Point defects in crystals that contain oxygen: maximum atomic spin moment and gap between filled and empty levels

For 12 point defects in crystals that contain oxygen, the table gives the maximum atomic spin moment and gap between filled and empty levels. These are calculated values, obtained with PBE in Quantum ESPRESSO. The crystal structures were relaxed beforehand with PBEsol, a different method from the one used for the values here.

```
crystal    crystal structure                                      defect  max. spin moment of an atom (μB)  gap between filled and empty levels (eV)
ZnGeO3                   R3c         Zn-on-Ge antisite, cell of 40 atoms                             0.130                                      0.00
Sr3VMnO8                 R3m  Sr vacancy (site 1 of 3), cell of 25 atoms                             0.834                                      0.00
MgZn5O6                 P3m1                                     16.7% N                             0.646                                      0.00
Mg3Al2O6                 R3m                                     16.7% N                             0.719                                      0.00
LuYTa2O8                  P2                  Ti-doped, cell of 24 atoms                             0.117                                      0.00
Ta2O5                   Pbam           Ta interstitial, cell of 29 atoms                             0.271                                      0.06
ZrHfO4                 P-4m2                Zr vacancy, cell of 23 atoms                             0.622                                      0.28
TiSnO4                  Cmmm                   V-doped, cell of 24 atoms                             0.763                                      0.32
ScAlGa2O6                 R3                                     16.7% N                             0.557                                      0.45
MoPO5                   P4/n          P-on-Mo antisite, cell of 28 atoms                             0.381                                      0.75
NaLiTa2O6                 R3  Ta vacancy (site 1 of 2), cell of 39 atoms                             0.262                                      0.91
Si3GeO8                 C2/m                                     6.25% N                             0.568                                      0.99
```

The gap between filled and empty levels does not appear to depend in any clear way on the maximum atomic spin moment for these crystals. ScAlGa2O6 with 16.7% N and Si3GeO8 with 6.25% N have nearly the same maximum atomic spin moment (0.557 μB and 0.568 μB), but their gaps between filled and empty levels differ clearly: 0.45 eV against 0.99 eV.